### Data on crystals that contain lithium: Young's modulus and elastic constant C11

Calculated with MACE-MPA-0+D3(BJ) in MACE, the Young's modulus and elastic constant C11 of 7 crystals that contain lithium are set out below.

| crystal | structure | Young's modulus (GPa) | C11 (GPa) |
|---|---|---|---|
| Li7Au2N3 | R-3m | 116 | 141.69 |
| Li7Cu2N3 | R-3m | 112 | 139.35 |
| Li7Ag2N3 | R-3m | 101 | 133.47 |
| Li2NbSbO6 | R-3 | 230 | 265.40 |
| NaLiTa2O6 | R3 | 196 | 229.88 |
| Li2TaAsO6 | R-3 | 272 | 305.97 |
| LiLaSn2O6 | Fm-3m | 217 | 310.45 |

On the whole, a higher Young's modulus goes with a higher elastic constant C11. The tendency does not hold for Li2NbSbO6 and LiLaSn2O6. Here the crystal with the higher Young's modulus, Li2NbSbO6 (230 GPa against 217 GPa), has the lower elastic constant C11 (265.40 GPa against 310.45 GPa). At 310.45 GPa, the elastic constant C11 of LiLaSn2O6 is the highest in the table. The elastic constant C11 of Li7Ag2N3, at 133.47 GPa, is the lowest. For the 4 crystals that contain oxygen, the elastic constant C11 averages 277.93 GPa. The remaining entries average 138.17 GPa. Replacing one element by the next in its group does not move the elastic constant C11 consistently one way: Li7Cu2N3 139.35 GPa, Li7Ag2N3 133.47 GPa, Li7Au2N3 141.69 GPa.